Selenium-doped crystals that contain phosphorus: change in volume per atom and distance to the site's neighbours

The table below lists the change in volume per atom and distance to the site's neighbours of 8 selenium-doped crystals that contain phosphorus, all calculated with GFN1-xTB in tblite.

| crystal | crystal structure | defect | change in volume (%) | mean distance to neighbours (Å) |
|---|---|---|---|---|
| In4As3P | P-43m | Se-doped, cell of 32 atoms | 1.14 | 2.685 |
| Al5AsP4 | R3m | Se-doped, cell of 40 atoms | 2.03 | 2.510 |
| Ga2In2AsP3 | R3m | Se-doped, cell of 32 atoms | 1.81 | 2.610 |
| Al2AsP | R3m | Se-doped, cell of 28 atoms | 2.90 | 2.495 |
| In2AsP | Pmn2_1 | Se-doped, cell of 32 atoms | 1.07 | 2.683 |
| Al2Ga3As2P3 | Cm | Se-doped, cell of 30 atoms | 2.35 | 2.513 |
| InP | zinc blende | Se-doped, cell of 32 atoms | 1.20 | 2.689 |
| GaP | I-4m2 | Se-doped, +2.4% biaxial strain in the (001) plane, cell of 32 atoms | 1.58 | 2.575 |

Of all the entries, Se-doped Al2AsP shows the smallest distance to the site's neighbours and Se-doped InP the largest, with values of 2.495 Å and 2.689 Å respectively. The change in volume per atom and the distance to the site's neighbours tend to move in opposite directions: most crystals with a larger change in volume per atom have a smaller distance to the site's neighbours. The comparison of Se-doped InP with Se-doped In2AsP runs against this pattern. Although Se-doped InP has a larger change in volume per atom (1.20 % versus 1.07 %), its distance to the site's neighbours of 2.689 Å is larger than that of Se-doped In2AsP (2.683 Å).